So what we're looking at is mean nearest-neighbour distance and work function for 8 sheets that contain molybdenum, all calculated with PBE+D3(BJ) in VASP 6.6.1.

| crystal | form | mean nearest-neighbour distance (Å) | work function (eV) |
|---|---|---|---|
| Nb3MoS8 | single layer | 2.439 | 6.049 |
| MoTeSe | 2 layers | 2.599 | 4.604 |
| TiMoSe4 | 4 layers | 2.530 | 5.560 |
| MoTe2 | 2 layers | 2.732 | 4.432 |
| TaMoS4 | 2 layers | 2.422 | 5.939 |
| TaMoSe2S2 | 2 layers | 2.467 | 5.679 |
| NbMoS4 | 3 layers | 2.417 | 6.049 |
| TaMoSe4 | single layer | 2.558 | 5.390 |

The 4 crystals that contain sulfur have a mean work function of 5.929 eV, and the rest have one of 4.997 eV. Now compare mean nearest-neighbour distance with work function: crystals with a larger mean nearest-neighbour distance mostly have a smaller work function. If you compare Nb3MoS8 with TaMoS4, it goes against the trend. Nb3MoS8 has the larger mean nearest-neighbour distance (2.439 Å against 2.422 Å), and still its work function (6.049 eV) is larger than that of TaMoS4 (5.939 eV).